## Computed electron affinity, ionisation energy and band gap: films with (11-20) faces that contain phosphorus

For this exercise we took 9 films with (11-20) faces that contain phosphorus and calculated their electron affinity, ionisation energy and band gap with PBE+D3(BJ), using GPAW. The results are in the table. All structures had been relaxed with PBE before we ran the calculations described here.

| crystal | crystal structure | film | electron affinity (eV) | ionisation energy (eV) | band gap (eV) |
|---|---|---|---|---|---|
| Li4CdP2(11-20) | R-3m | 8.7 Å | 3.18 | 4.2 | 1.045 |
| GaInSbP(11-20) | P3m1 | 6.4 Å | 4.43 | 4.8 | 0.359 |
| GaBP2(11-20) | P3m1 | 8.8 Å | 4.33 | 5.0 | 0.647 |
| Ga2AsP(11-20) | R3m | 6.0 Å | 4.78 | 5.2 | 0.435 |
| Al2PN(11-20) | P3m1 | 7.0 Å | 3.79 | 5.3 | 1.532 |
| Al3As2P(11-20) | P3m1 | 10.0 Å | 4.56 | 5.4 | 0.874 |
| AlInP2(11-20) | R3m | 6.1 Å | 4.79 | 5.5 | 0.663 |
| CdSnP2(11-20) | R3m | 4.2 Å | 4.09 | 5.5 | 1.379 |
| GaAlP2(11-20) | R3m | 7.8 Å | 4.23 | 5.6 | 1.376 |

Next we compared the band gap with the electron affinity. Crystals with a larger band gap mostly had a smaller electron affinity, though not in every case. Not all crystals followed this. Compared with GaInSbP(11-20), AlInP2(11-20) had a larger band gap, 0.663 eV against 0.359 eV, and still a larger electron affinity, 4.79 eV against 4.43 eV. Among the crystals, 4 contain gallium. Their mean band gap was 0.704 eV, while the others had a mean band gap of 1.099 eV. The band gap was largest for Al2PN(11-20) at 1.532 eV and smallest for GaInSbP(11-20) at 0.359 eV.